What follows are 10 crystals of two elements with their elastic constant C33 and shear modulus. Every value comes from our own PET-OMAD-S calculations in UPET.

```
crystal           C33 (GPa)  shear modulus (GPa)
LiAg (I4_1/amd)       74.66                 22.1
NbTe4 (P4/mcc)        77.53                 28.7
Al3Cu (P4/mmm)       146.41                 38.7
RhBi (NiAs type)     209.08                 43.0
Si2Ge (P3m1)         160.07                 47.5
Nb3Pt4 (I4/mmm)      386.83                 59.4
Hf3Pt4 (I4/mmm)      260.69                 64.8
NbAs (I4_1md)        195.38                 75.0
Al5Mo (P6_322)       275.46                 93.3
Si3N4 (P31c)         422.38                121.9
```

The highest shear modulus belongs to Si3N4, with 121.9 GPa, and the lowest shear modulus to LiAg, with 22.1 GPa. There is a rough trend in the table: a higher elastic constant C33 mostly comes with a higher shear modulus. An exception to watch for is Nb3Pt4. Its elastic constant C33 of 386.83 GPa is above the 195.38 GPa of NbAs, and still its shear modulus (59.4 GPa) is lower than that of NbAs (75.0 GPa).